## Crystals of the NiAs type that contain platinum: computed lattice parameter a and density

For 7 crystals of the NiAs type that contain platinum, the lattice parameter a and density given here come from PET-OMAD-S calculations run in UPET. Values of mean atomic mass come from the chemical formula rather than from the calculations.

| crystal | a (Å) | density (g/cm³) | mean atomic mass (u) |
|---|---|---|---|
| PtSi | 3.70 | 11.8 | 111.58 |
| ZnPt | 3.70 | 13.2 | 130.23 |
| PtGe | 3.81 | 13.1 | 133.86 |
| CuPt | 3.83 | 14.5 | 129.31 |
| PtSb | 4.17 | 12.8 | 158.42 |
| PtPb | 4.30 | 15.2 | 201.14 |
| PtBi | 4.36 | 14.9 | 202.03 |

As a rule, though not strictly, mean atomic masses and lattice parameters a rise together in this table. ZnPt and CuPt go against this tendency: ZnPt has the higher mean atomic mass (130.23 u against 129.31 u), yet its lattice parameter a is smaller (3.70 Å against 3.83 Å).